The following table gives mean nearest-neighbour distance and surface energy for 9 films with (11-20) faces. Each value is a calculated one. The method is MACE-MPA-0, and the program is MACE.

| crystal | crystal structure | film | mean nearest-neighbour distance (Å) | surface energy (J/m²) |
|---|---|---|---|---|
| ZrTiVN3(11-20) | P3m1 | 6.1 Å | 2.0149 | 2.000 |
| ScTaN2(11-20) | P6_3/mmc | 6.1 Å | 2.0926 | 2.383 |
| CsInO2(11-20) | P6_3/mmc | 5.1 Å | 2.2904 | 0.399 |
| TiNiSi4(11-20) | R-3m | 3.6 Å | 2.3202 | 1.438 |
| Ca2BrN(11-20) | R-3m | 3.7 Å | 2.4309 | 0.574 |
| Na4HgP2(11-20) | R-3m | 12.4 Å | 2.6649 | 0.426 |
| TlBiS2(11-20) | R-3m | 8.3 Å | 2.7284 | 0.237 |
| SrAlSi(11-20) | P-6m2 | 8.5 Å | 2.7302 | 0.890 |
| Na6BiSb(11-20) | P-6m2 | 5.4 Å | 3.1234 | 0.228 |

- In most cases, a larger mean nearest-neighbour distance comes with a lower surface energy.
- SrAlSi(11-20) and CsInO2(11-20) go against this trend. SrAlSi(11-20) has the larger mean nearest-neighbour distance of the two, 2.7302 Å against 2.2904 Å. Yet its surface energy is higher: 0.890 J/m² against 0.399 J/m².
- The mean nearest-neighbour distance is largest for Na6BiSb(11-20), at 3.1234 Å. It is smallest for ZrTiVN3(11-20), at 2.0149 Å.
- Compare CsInO2(11-20) and TiNiSi4(11-20). Their mean nearest-neighbour distance is almost equal, at 2.2904 Å and 2.3202 Å. Their surface energy differs, at 0.399 J/m² and 1.438 J/m².